This table covers 7 films that contain calcium. Their ionisation energy, band gap and electron affinity were obtained from calculations with HISS in the unnamed plane-wave code. A relaxation with HSE06 preceded these calculations and supplied the crystal structures.

| crystal | crystal structure | film | ionisation energy (eV) | band gap (eV) | electron affinity (eV) |
|---|---|---|---|---|---|
| Ca2Ge3O8(110) | C2/m | 5.1 Å | 8.74 | 5.78 | 2.96 |
| CaMoO4(101) | I4_1/a | 4.7 Å | 8.97 | 6.85 | 2.12 |
| CaO2(010) | C2/c | 3.5 Å | 6.93 | 5.41 | 1.52 |
| CaWO4(101) | I4_1/a | 14.2 Å | 7.96 | 6.69 | 1.27 |
| Ca2PN3(001) | Cmce | 16.8 Å | 5.12 | 3.97 | 1.16 |
| CaF2(311) | fluorite | 21.2 Å | 9.67 | 8.57 | 1.10 |
| SrCa4O5(010) | C2/m | 3.4 Å | 5.00 | 3.94 | 1.06 |

Of all entries, the largest band gap belongs to CaF2(311) (8.57 eV) and the smallest band gap to SrCa4O5(010) (3.94 eV). In most pairs of crystals, the one whose band gap is larger also has the higher ionisation energy. One departure from the trend concerns CaWO4(101) and Ca2Ge3O8(110). The band gap is 6.69 eV for CaWO4(101) and 5.78 eV for Ca2Ge3O8(110), while the ionisation energy is 7.96 eV and 8.74 eV respectively, so the ionisation energy of CaWO4(101) is lower.